## Crystals of three elements: maximum zone-centre phonon frequency without LO shift, bulk modulus and shear modulus

Below are maximum zone-centre phonon frequency without LO shift, bulk modulus and shear modulus of 7 crystals of three elements, calculated with SevenNet-0 using SevenNet.

| crystal | max. phonon at Γ, no LO shift (cm⁻¹) | bulk modulus (GPa) | shear modulus (GPa) |
|---|---|---|---|
| HfMo3N4 (P-3m1) | 710.2 | 354.84 | 119.4 |
| HfMoN2 (P-3m1) | 656.2 | 291.06 | 72.4 |
| PtRuO4 (Cmmm) | 646.6 | 256.00 | 57.7 |
| SiSnC2 (R3m) | 713.0 | 186.12 | 89.8 |
| Fe2PdPt (Cmmm) | 166.4 | 129.29 | 59.7 |
| Zn4TeSe3 (Cm) | 185.7 | 52.59 | 18.7 |
| Tl2BrF (P4/mmm) | 88.6 | 20.39 | 6.5 |

At 354.84 GPa, the bulk modulus of HfMo3N4 is the highest here. The bulk modulus of Tl2BrF, 20.39 GPa, is the lowest. The shear modulus and the bulk modulus tend to move together: higher shear modulus, higher bulk modulus. SiSnC2 and HfMoN2 go against this: SiSnC2 has the higher shear modulus (89.8 GPa vs 72.4 GPa), yet its bulk modulus is lower (186.12 GPa vs 291.06 GPa).